# Calculated distance to the site's neighbours, change in volume per atom and substitution energy for point defects in crystals that contain tin

Let's look at 8 point defects in crystals that contain tin. We use UPET with PET-OMat-S to calculate their distance to the site's neighbours, change in volume per atom and substitution energy, and the table sums them up.

| crystal | crystal structure | defect | mean distance to neighbours (Å) | change in volume (%) | substitution energy (eV) |
|---|---|---|---|---|---|
| CdSnAs2 | I-42d | Pb-doped, cell of 32 atoms | 2.755 | 0.669 | 0.6 |
| Cu2ZnSnSe4 | I-42m | In-doped, cell of 32 atoms | 2.626 | -0.265 | -0.4 |
| Si5Ge8Sn3 | Pmm2 | V-doped, cell of 32 atoms | 2.485 | 0.513 | 1.7 |
| BeSnAs2 | I-42d | Si-doped, cell of 32 atoms | 2.438 | -1.941 | 0.1 |
| CdSn5O6 | Pmm2 | Bi-doped, cell of 24 atoms | 2.251 | 0.318 | 0.8 |
| Si3SnC4 | P-43m | Ga-doped, cell of 32 atoms | 2.024 | -1.561 | -0.6 |
| Si2Ge3SnN8 | Pm | V-doped, cell of 28 atoms | 1.868 | 0.742 | -0.9 |
| HfSi2SnO8 | I-4m2 | B-doped, cell of 36 atoms | 1.516 | -1.145 | 3.5 |

Distance to the site's neighbours goes up and down with no clear relation to change in volume per atom in these crystals. The defects are neutral, and their energies are for atoms exchanged with the pure elements.